This entry collects density, band gap and median optical transition energy for 8 crystals that contain tellurium. The values come from rev-vdW-DF2 calculations carried out in VASP 6.6.1. The mean atomic mass column is derived from the formula, not from the calculations.

| crystal | structure | density (g/cm³) | band gap (eV) | mean atomic mass (u) | median optical transition energy (eV) |
|---|---|---|---|---|---|
| Si2Sb2TeS5 | P1 | 3.91 | 0.87 | 58.8 | 3.26 |
| Te2C | Cmce | 4.58 | 0.23 | 89.1 | 1.79 |
| Si2Sb2Te3S3 | P1 | 4.60 | 0.63 | 77.9 | 2.74 |
| SiSbTe2S | P1 | 4.92 | 0.53 | 87.4 | 2.54 |
| Sc3SbTe4Se2 | Pm | 5.44 | 0.52 | 92.5 | 2.67 |
| SiSbTe3 | R-3 | 5.50 | 0.34 | 106.5 | 2.23 |
| Ga3SbTe4Se2 | Pm | 5.88 | 0.32 | 99.9 | 2.16 |
| Bi2TeSe2 | R-3m | 7.59 | 0.52 | 140.7 | 1.94 |

There is a broad tendency for the band gap and the median optical transition energy to rise together, with some exceptions. Compare Bi2TeSe2 and SiSbTe3: the band gap is larger for Bi2TeSe2 (0.52 eV as opposed to 0.34 eV), yet the median optical transition energy of Bi2TeSe2 is lower, at 1.94 eV against 2.23 eV. The highest median optical transition energy here belongs to Si2Sb2TeS5 (3.26 eV), and the lowest to Te2C (1.79 eV). Crystals that contain sulfur, of which there are 3, have a mean median optical transition energy of 2.85 eV. The rest average 2.16 eV. A similar band gap does not guarantee a similar median optical transition energy: SiSbTe2S and Bi2TeSe2 have a band gap of 0.53 eV and 0.52 eV, but a median optical transition energy of 2.54 eV and 1.94 eV.